Results for crystals of three elements: band gaps

The values below were calculated, not measured. They cover band gaps for 8 crystals of three elements and were obtained with WC in Quantum ESPRESSO. Before these calculations, the structures had been relaxed with PBE. The mean atomic mass was derived from the formula alone.

| crystal | band gap (eV) | mean atomic mass (u) |
|---|---|---|
| PdRuOs4 (Cmme) | 0.00 | 161 |
| HgCdTe2 (P3m1) | 0.00 | 142 |
| Cd5TeSe4 (I-4m2) | 0.21 | 101 |
| Ni3Cu5Pt2 (C2/m) | 0.00 | 88 |
| RuWN2 (P4/mmm) | 0.00 | 78 |
| ScTaO4 (P-4m2) | 2.57 | 48 |
| AlGa5N6 (P31m) | 2.00 | 38 |
| Al3AsP2 (Imm2) | 1.37 | 36 |

In most pairs of crystals, the one with the larger band gap had the lower mean atomic mass. Cd5TeSe4 and RuWN2 did not fit the tendency. Cd5TeSe4 had the larger band gap, 0.21 eV against 0.00 eV, and still the higher mean atomic mass, 101 u against 78 u.